A table of work function and density of states near the Fermi level for films with (10-10) faces

The table below collects the work function and density of states near the Fermi level of 9 films with (10-10) faces, all of them calculated with optB88-vdW in CP2K. The crystal structures used here had been relaxed beforehand with PBEsol.

```json
[
  {"crystal": "TiSe(10-10)", "crystal structure": "NiAs type", "film": "11.6 Å", "work function (eV)": 4.144, "DOS within 0.2 eV of the Fermi level (states/eV per atom)": 0.954},
  {"crystal": "ZrTaN2(10-10)", "crystal structure": "P-3m1", "film": "5.2 Å", "work function (eV)": 4.194, "DOS within 0.2 eV of the Fermi level (states/eV per atom)": 0.707},
  {"crystal": "In(10-10)", "crystal structure": "P6_3/mmc", "film": "11.4 Å", "work function (eV)": 4.070, "DOS within 0.2 eV of the Fermi level (states/eV per atom)": 0.515},
  {"crystal": "Zr2HfN3(10-10)", "crystal structure": "P-3m1", "film": "5.6 Å", "work function (eV)": 4.010, "DOS within 0.2 eV of the Fermi level (states/eV per atom)": 0.506},
  {"crystal": "ZrHf2C3(10-10)", "crystal structure": "P-3m1", "film": "11.3 Å", "work function (eV)": 4.141, "DOS within 0.2 eV of the Fermi level (states/eV per atom)": 0.481},
  {"crystal": "Zr2NbN3(10-10)", "crystal structure": "P-3m1", "film": "11.0 Å", "work function (eV)": 4.030, "DOS within 0.2 eV of the Fermi level (states/eV per atom)": 0.455},
  {"crystal": "ZrTa2C3(10-10)", "crystal structure": "P-3m1", "film": "8.3 Å", "work function (eV)": 4.820, "DOS within 0.2 eV of the Fermi level (states/eV per atom)": 0.349},
  {"crystal": "Zr3CN2(10-10)", "crystal structure": "P-3m1", "film": "8.5 Å", "work function (eV)": 3.855, "DOS within 0.2 eV of the Fermi level (states/eV per atom)": 0.314},
  {"crystal": "LiC6(10-10)", "crystal structure": "P6/mmm", "film": "11.2 Å", "work function (eV)": 5.840, "DOS within 0.2 eV of the Fermi level (states/eV per atom)": 0.270}
]
```

The largest work function in the table belongs to LiC6(10-10) and the smallest to Zr3CN2(10-10), the two values being 5.840 eV and 3.855 eV. In this table the work function does not follow the density of states near the Fermi level in any evident manner. The 4 crystals that contain nitrogen have a mean work function of 4.022 eV, whereas the others average 4.603 eV.